The table below lists the volume per atom and density of 10 crystals of space group P4/mmm, calculated with PBE in VASP 6.6.1. I added the mean atomic mass for comparison. It comes from the formula, not from the calculations.

| crystal | mean atomic mass (u) | volume per atom (Å³) | density (g/cm³) |
|---|---|---|---|
| KBa | 88.2 | 67.84 | 2.2 |
| Cs2CdSi | 101.6 | 46.41 | 3.6 |
| Lu2Si3P | 77.5 | 32.99 | 3.9 |
| Na2H | 15.7 | 25.22 | 1.0 |
| ZnInCl4 | 53.7 | 23.66 | 3.8 |
| Zr2Cl | 72.6 | 20.90 | 5.8 |
| SiGe3 | 61.5 | 18.48 | 5.5 |
| As3F | 60.9 | 16.56 | 6.1 |
| Al6CoRu5 | 60.5 | 13.29 | 7.6 |
| Zr5TiN6 | 49.0 | 11.78 | 6.9 |

Of all the crystals here, Al6CoRu5 has the highest density (7.6 g/cm³), while Na2H has the lowest (1.0 g/cm³). Crystals with a larger volume per atom mostly have a lower density.

This does not hold for Cs2CdSi and Na2H. Although Cs2CdSi has a larger volume per atom, 46.41 Å³ against 25.22 Å³, its density of 3.6 g/cm³ is higher than the 1.0 g/cm³ of Na2H. Cs2CdSi is the denser of the two even though it has the larger volume per atom, because its atoms are heavier on average: 101.6 u against 15.7 u for Na2H.